Calculated formation energy, maximum zone-centre phonon frequency without LO shift and band gap of crystals of space group I-42d

Calculated values of the formation energy, maximum zone-centre phonon frequency without LO shift and band gap are reported for 9 crystals of space group I-42d. VASP was used throughout, with PBE as the method.

| crystal | formation energy (eV/atom) | max. phonon at Γ, no LO shift (cm⁻¹) | band gap (eV) |
|---|---|---|---|
| BeSiN2 | -1.2246 | 868.82 | 3.6 |
| MgSiN2 | -1.1567 | 850.50 | 3.5 |
| Hf2GeN4 | -1.0228 | 764.44 | 1.7 |
| MgSiP2 | -0.4400 | 465.24 | 1.4 |
| MgSiAs2 | -0.3132 | 376.73 | 1.3 |
| GaCuS2 | -0.5793 | 336.93 | 0.7 |
| LiGaTe2 | -0.6312 | 301.78 | 1.6 |
| MgSnAs2 | -0.3133 | 275.67 | 0.4 |
| InAgSe2 | -0.4252 | 191.96 | 0.0 |

Among the crystals considered, BeSiN2 has the highest maximum zone-centre phonon frequency without LO shift, at 868.82 cm⁻¹, while the lowest maximum zone-centre phonon frequency without LO shift, 191.96 cm⁻¹, is obtained for InAgSe2. Crystals with a higher maximum zone-centre phonon frequency without LO shift tend to have a larger band gap as well. This tendency does not hold for MgSiAs2 and LiGaTe2. Although MgSiAs2 has the higher maximum zone-centre phonon frequency without LO shift of the two (376.73 cm⁻¹ against 301.78 cm⁻¹), its band gap, 1.3 eV, is smaller than that of LiGaTe2, 1.6 eV. The series MgSiN2 850.50 cm⁻¹, MgSiP2 465.24 cm⁻¹, MgSiAs2 376.73 cm⁻¹ differs by a single element taken from successive rows of one group, and the maximum zone-centre phonon frequency without LO shift falls at every step. The mean maximum zone-centre phonon frequency without LO shift amounts to 827.92 cm⁻¹ for the 3 crystals that contain nitrogen and to 324.72 cm⁻¹ for the others.